Density, mean nearest-neighbour distance and formation energy of crystals of space group R3m

The 12 crystals of space group R3m in the table below were treated with r2SCAN in the unnamed code, and their calculated density, mean nearest-neighbour distance and formation energy are listed.

| crystal | density (g/cm³) | mean nearest-neighbour distance (Å) | formation energy (eV/atom) |
|---|---|---|---|
| Si2Ge2Sn | 4.44 | 2.44 | 0.101 |
| Cu3AsSeS3 | 4.82 | 2.29 | -0.260 |
| AlBSb2 | 4.92 | 2.39 | 0.238 |
| Ga3InSb2P2 | 5.06 | 2.48 | -0.296 |
| AlIn4Sb5 | 5.35 | 2.78 | -0.235 |
| ZrAlCN | 5.45 | 2.19 | -0.933 |
| Ga4In3Sb7 | 5.54 | 2.70 | -0.209 |
| YSc2In2N5 | 6.35 | 2.30 | -1.204 |
| HfAgS2 | 7.59 | 2.62 | -1.099 |
| Zr2HfNb2N5 | 8.97 | 2.24 | -1.611 |
| Sc3HfRu8 | 9.63 | 2.72 | -0.381 |
| Hf6TaC4N3 | 13.30 | 2.26 | -1.359 |

At 13.30 g/cm³, the density of Hf6TaC4N3 is the highest in the set. The lowest value, 4.44 g/cm³, belongs to Si2Ge2Sn. Crystals with a higher density generally have a lower formation energy. This tendency is not without exceptions. Ga4In3Sb7 has a higher density than Ga3InSb2P2 (5.54 g/cm³ against 5.06 g/cm³), yet its formation energy is higher (-0.209 eV/atom against -0.296 eV/atom). Of the crystals in the table, 4 contain hafnium. Their mean density is 9.87 g/cm³, whereas the remaining crystals average 5.24 g/cm³.